## Calculated minimum direct gap, ionisation energy and electron affinity of films that contain arsenic

Below are calculated values for 14 films that contain arsenic. The table gives the minimum direct gap, ionisation energy and electron affinity, computed with LDA in CP2K. The structures used here were relaxed with PBEsol before these calculations were made.

| crystal | crystal structure | film | minimum direct gap (eV) | ionisation energy (eV) | electron affinity (eV) |
|---|---|---|---|---|---|
| Na3AsS4(001) | I-43m | 10.5 Å | 1.6 | 5.97 | 4.4 |
| Ga3AlAs4(11-20) | R3m | 4.0 Å | 1.8 | 5.37 | 3.8 |
| AlGa2In2As5(11-20) | R3m | 4.1 Å | 1.8 | 5.33 | 3.8 |
| ScAlIn2As4(11-20) | P3m1 | 8.4 Å | 1.2 | 5.27 | 4.1 |
| AlInSbAs(11-20) | P3m1 | 6.5 Å | 1.0 | 5.21 | 4.5 |
| In3AsP2(11-20) | P3m1 | 10.5 Å | 0.9 | 5.19 | 4.3 |
| Ga4SbAsP2(010) | Cm | 8.0 Å | 1.3 | 5.12 | 4.2 |
| Ga4InSb2As3(010) | Cm | 4.2 Å | 1.5 | 5.11 | 3.9 |
| MgCd2AsP(11-20) | P3m1 | 4.2 Å | 0.9 | 5.09 | 4.2 |
| Ga5SbAs2P2(010) | Cm | 8.0 Å | 1.1 | 5.08 | 4.2 |
| InAs(10-10) | wurtzite | 7.4 Å | 0.8 | 5.01 | 4.2 |
| AlIn2Sb2As(11-20) | P3m1 | 8.9 Å | 0.9 | 4.95 | 4.1 |
| GaAs(10-10) | wurtzite | 13.9 Å | 0.7 | 4.92 | 4.2 |
| Al5As4P(100) | I-4 | 17.8 Å | 0.7 | 4.87 | 4.4 |

The ionisation energy and the minimum direct gap tend to rise together. A higher ionisation energy usually comes with a larger minimum direct gap. An exception to the trend: AlInSbAs(11-20) has a higher ionisation energy than Ga4InSb2As3(010) (5.21 eV against 5.11 eV), but a smaller minimum direct gap (1.0 eV against 1.5 eV). At the top of the range in ionisation energy is Na3AsS4(001), with 5.97 eV. At the bottom is Al5As4P(100), with 4.87 eV. The ionisation energy of Ga4InSb2As3(010) is 5.11 eV, close to the 5.09 eV of MgCd2AsP(11-20). The minimum direct gap, however, is 1.5 eV for Ga4InSb2As3(010) and 0.9 eV for MgCd2AsP(11-20).